### Calculated elastic constant C11, transverse speed of sound and formation energy of crystals that contain strontium

Using VASP, the elastic constant C11, transverse speed of sound and formation energy of 7 crystals that contain strontium were calculated with PBEsol. The results are tabulated below.

| crystal | structure | C11 (GPa) | transverse speed of sound (km/s) | formation energy (eV/atom) |
|---|---|---|---|---|
| Sr2NbAlO6 | Fm-3m | 317.9 | 4.515 | -3.15 |
| K2SrSb2O7 | I4/mmm | 241.5 | 3.285 | -1.92 |
| Sr3ZnO4 | Pm-3m | 197.1 | 3.381 | -2.29 |
| Sr6SnO8 | Fm-3m | 174.0 | 3.307 | -2.66 |
| SrZn2P2 | P-3m1 | 147.0 | 3.085 | -0.70 |
| SrCo2 | cubic Laves | 96.9 | 1.506 | 0.39 |
| BaSrSi | half-Heusler | 53.1 | 1.842 | -0.32 |

At the top of the range in formation energy stands SrCo2 with 0.39 eV/atom. At the bottom stands Sr2NbAlO6 with -3.15 eV/atom. Crystals with a higher formation energy mostly have a lower transverse speed of sound.

One exception is given by Sr3ZnO4 and Sr6SnO8, with values of formation energy of -2.29 eV/atom and -2.66 eV/atom and values of transverse speed of sound of 3.381 km/s and 3.307 km/s. Here the crystal with the higher formation energy, Sr3ZnO4, has the higher transverse speed of sound. Among the listed crystals, 4 contain oxygen. Their mean formation energy is -2.50 eV/atom, compared with -0.21 eV/atom for the rest.